# Results for films that contain silicon: mean nearest-neighbour distance and surface energy

The values in this table come from PET-OMAD-S calculations in UPET 0.3.1 and cover the mean nearest-neighbour distance and surface energy of 16 films that contain silicon.

```
crystal           crystal structure    film  mean nearest-neighbour distance (Å)  surface energy (J/m²)
ZrSi2(001)                     Cmcm   9.1 Å                                 2.52                    1.7
WSi2(110)                    I4/mmm   6.9 Å                                 2.54                    2.3
W2MoSi6(001)                   C222  13.2 Å                                 2.50                    1.9
TiSi(110)                      Pnma   4.7 Å                                 2.46                    2.0
HfTiSi4(001)                   P2/c   6.3 Å                                 2.43                    2.3
CoNiSi4(101)                 P4/mmm  12.4 Å                                 2.28                    1.5
HfTiMo2Si4(100)                C2/m   6.3 Å                                 2.43                    2.5
LaNiSi(110)                  I4_1md   4.4 Å                                 2.40                    1.0
TiSiGe(010)                    Fdd2   6.5 Å                                 2.55                    1.9
TiSiC2(10-10)                P6_3mc   5.5 Å                                 1.86                    1.7
NbV2Si6(001)                   C222  12.9 Å                                 2.48                    2.2
Ga2SiGeO7(010)                   Cm  12.2 Å                                 1.73                    1.3
SiGeO4(100)                  Pmn2_1   5.6 Å                                 1.72                    1.2
PdSi(100)                      Pnma   5.6 Å                                 2.39                    1.7
Si2C(010)                      C2/m   4.8 Å                                 1.73                    1.6
Si3GeSnC3(11-20)               P3m1   5.1 Å                                 1.93                    1.3
```

A larger mean nearest-neighbour distance tends to go with a higher surface energy in this table. TiSiGe(010) departs from this tendency: its mean nearest-neighbour distance is larger than that of HfTiMo2Si4(100) (2.55 Å against 2.43 Å), yet its surface energy is lower (1.9 J/m² against 2.5 J/m²). HfTiSi4(001) and LaNiSi(110) have nearly the same mean nearest-neighbour distance (2.43 Å and 2.40 Å) but clearly different values of the surface energy (2.3 J/m² and 1.0 J/m²).